Distance to the site's neighbours and substitution energy of point defects in crystals that contain selenium

In this exercise we look at 15 point defects in crystals that contain selenium. For each one, the distance to the site's neighbours and substitution energy were calculated with SevenNet-0, using SevenNet 0.13.0.

| crystal | crystal structure | defect | mean distance to neighbours (Å) | substitution energy (eV) |
|---|---|---|---|---|
| InCuSeS | P3m1 | Zr-doped, cell of 36 atoms | 2.51 | -1.42 |
| Cu2ZnSnSe4 | I-42m | Al-doped, cell of 32 atoms | 2.45 | -0.96 |
| Ca6Pb2SeN | Fm-3m | Cl-doped, cell of 40 atoms | 2.79 | -0.96 |
| Th2SeN2 | I4/mmm | Br-doped, cell of 25 atoms | 3.79 | -0.79 |
| VCu3Se4 | P-43m | Zn-doped, cell of 32 atoms | 2.49 | -0.49 |
| ScBiSb2Te3Se3 | – | Pb-doped, sheet, cell of 20 atoms | 3.15 | -0.44 |
| CdPbSeS | R3m | Zn-doped, cell of 28 atoms | 2.88 | 0.18 |
| ZnCdSe2 | P3m1 | I-doped, cell of 36 atoms | 2.91 | 0.25 |
| HfSe2 | – | I-doped, sheet, cell of 36 atoms | 2.99 | 0.28 |
| Al4Te2SeS | – | I-doped, sheet, cell of 32 atoms | 2.94 | 0.32 |
| Ge3Sn3TeSe5 | P3m1 | Sb-doped, cell of 36 atoms | 3.08 | 0.58 |
| Zn6TeSeS4 | R3 | Ag-doped, cell of 24 atoms | 2.59 | 1.22 |
| SnPb4Se5 | R-3m | Sb-doped, cell of 40 atoms | 3.15 | 1.30 |
| Be3CdSeS3 | P3m1 | Sb-doped, cell of 32 atoms | 2.33 | 2.26 |
| MgCdSeS | Pmm2 | Sb-doped, cell of 24 atoms | 2.78 | 2.37 |

The substitution energy ranges from -1.42 eV for Zr-doped InCuSeS up to 2.37 eV for Sb-doped MgCdSeS. In this set of crystals, knowing the substitution energy tells us little about the distance to the site's neighbours.

Each defect is neutral, and any atom added or removed is exchanged with its pure element.